The table lists the substitution energy and distance to the site's neighbours of 8 bismuth-doped crystals that contain germanium. All values were calculated with PET-MAD-S 1.6 in UPET 0.3.1.

```
crystal	crystal structure	defect	substitution energy (eV)	mean distance to neighbours (Å)
SiGe	R3m	Bi-doped, cell of 40 atoms	1.555	2.6261
Si2GeC	P3m1	Bi-doped, cell of 36 atoms	2.869	2.5225
SiGe6	C2/m	Bi-doped, cell of 28 atoms	1.282	2.6902
Si3Ge5	P-43m	Bi-doped, cell of 32 atoms	1.310	2.6868
ThGeSe	I4/mmm	Bi-doped, cell of 30 atoms	0.393	3.0986
PdPtSiGe	P2_1/m	Bi-doped, cell of 32 atoms	1.093	2.8609
SiGe3	Cm	Bi-doped, cell of 36 atoms	1.242	2.6875
SnGeSiC	R3m	Bi-doped, cell of 32 atoms	1.857	2.5480
```

The table shows an inverse link. A higher substitution energy mostly comes with a smaller distance to the site's neighbours. Bi-doped SiGe6 does not fit the pattern when set beside Bi-doped SiGe3. Its substitution energy is higher (1.282 eV against 1.242 eV). Its distance to the site's neighbours is larger (2.6902 Å against 2.6875 Å). The substitution energy ranges from 0.393 eV for Bi-doped ThGeSe to 2.869 eV for Bi-doped Si2GeC.

Each defect is neutral. Its energy is given for atoms exchanged with the pure elements.